We calculated the density, formation energy and mean nearest-neighbour distance of 11 crystals of space group P-6m2 with PBEsol. The calculations were run in VASP. The results are in the table. The mean atomic mass is fixed by the formula. The calculations do not change it.

| crystal | density (g/cm³) | mean atomic mass (u) | formation energy (eV/atom) | mean nearest-neighbour distance (Å) |
|---|---|---|---|---|
| Co2BiP | 10.0 | 89 | -0.1584 | 2.37 |
| InNi4Si | 8.7 | 63 | -0.2445 | 2.37 |
| TaNbCo4 | 11.6 | 85 | -0.2277 | 2.47 |
| Pd3Si2 | 8.2 | 75 | -0.4306 | 2.48 |
| Pt4SiGe | 16.3 | 147 | -0.3569 | 2.53 |
| Mn3Pt2Re3 | 17.5 | 139 | -0.1815 | 2.55 |
| Ca3TaAs2C | 5.0 | 66 | -0.3403 | 2.62 |
| InCuAu | 12.3 | 125 | -0.0139 | 2.63 |
| Lu2AlAs3 | 7.8 | 100 | -0.9004 | 2.76 |
| Y2TlP3 | 5.8 | 79 | -0.7818 | 2.80 |
| Sc7V | 3.4 | 46 | 0.1337 | 3.03 |

In the table, the density ranges from 3.4 g/cm³ for Sc7V to 17.5 g/cm³ for Mn3Pt2Re3. So Mn3Pt2Re3 has the highest density and Sc7V the lowest density. In most cases, a higher mean atomic mass goes with a higher density. There may be exceptions.

Compare Y2TlP3 with InNi4Si. The mean atomic mass is higher for Y2TlP3 (79 u) than for InNi4Si (63 u). But the density of Y2TlP3 (5.8 g/cm³) is lower than that of InNi4Si (8.7 g/cm³). Y2TlP3 is less dense than InNi4Si even with heavier atoms. Its volume per atom is larger. It is 22.64 Å³ for Y2TlP3 and 12.07 Å³ for InNi4Si.